Below are density of states near the Fermi level and net spin moment per atom of 9 crystals of three elements. The values come from SCAN calculations run in VASP 6.6.1. Before this step, each structure was relaxed with PBEsol.

| crystal | structure | DOS within 0.2 eV of the Fermi level (states/eV per atom) | net moment per atom (μB) |
|---|---|---|---|
| Eu2AuGe | Heusler | 2.4 | 3.35 |
| FeCo2Ni | P2/m | 0.7 | 1.74 |
| Co2CuRu | Imm2 | 0.7 | 1.04 |
| Co2CuAg | P2/m | 0.5 | 0.90 |
| VAgTe2 | R-3m | 0.7 | 0.53 |
| SrRuO3 | P4/mbm | 0.2 | 0.40 |
| Al2CoPt | P4/mmm | 0.3 | 0.22 |
| Mn2AlB2 | Cmmm | 0.3 | 0.18 |
| TiVO4 | I-4m2 | 0.5 | 0.17 |

Of all entries, Eu2AuGe shows the largest net spin moment per atom (3.35 μB) and TiVO4 the smallest (0.17 μB). Density of states near the Fermi level and net spin moment per atom tend to rise together: where density of states near the Fermi level is higher, net spin moment per atom is usually larger. Compare TiVO4 and SrRuO3: density of states near the Fermi level is 0.5 states/eV per atom and 0.2 states/eV per atom, net spin moment per atom is 0.17 μB and 0.40 μB. So TiVO4 has the higher density of states near the Fermi level but the smaller net spin moment per atom.